The table below lists the density, lattice parameter a, formation energy and band gap of 14 crystals of space group Fm-3m that contain bromine, calculated at the PBEsol level with VASP 6.6.1.

```
crystal     density (g/cm³)  a (Å)  formation energy (eV/atom)  band gap (eV)
Cu6Br3N                 6.4   8.71                       0.222          0.294
Li6Br3N                 2.8   8.88                      -1.137          2.192
Ag2SnBr6                5.2  10.11                      -0.312          0.433
Li3WBr6                 4.3  10.20                      -0.829          0.000
K2OsBr6                 4.7  10.21                      -1.016          0.000
Tl2SnBr6                6.0  10.35                      -0.883          0.871
Na2CuPbBr6              4.3  10.73                      -0.954          0.000
Rb2CuPbBr6              4.8  10.83                      -1.185          0.000
Cs2CuPbBr6              5.2  10.89                      -1.236          0.000
Cs2VPbBr6               4.9  11.06                      -1.363          0.577
K3MoBr6                 3.3  11.17                      -1.311          1.262
K6Br3N                  2.1  11.50                      -0.862          0.000
K3LaBr6                 2.9  11.88                      -1.876          3.766
Cs3HoBr6                3.9  12.15                      -1.939          0.785
```

The lattice parameter a tends to decrease as the formation energy increases, so that crystals whose formation energy is higher mostly show a smaller lattice parameter a. This trend does not hold for every pair, however. Of K6Br3N and Li6Br3N, K6Br3N has the higher formation energy (-0.862 eV/atom against -1.137 eV/atom), yet its lattice parameter a (11.50 Å) is larger than that of Li6Br3N (8.88 Å). Calculations of this kind do not show whether all of these crystals can be made, and some of them exist only on paper.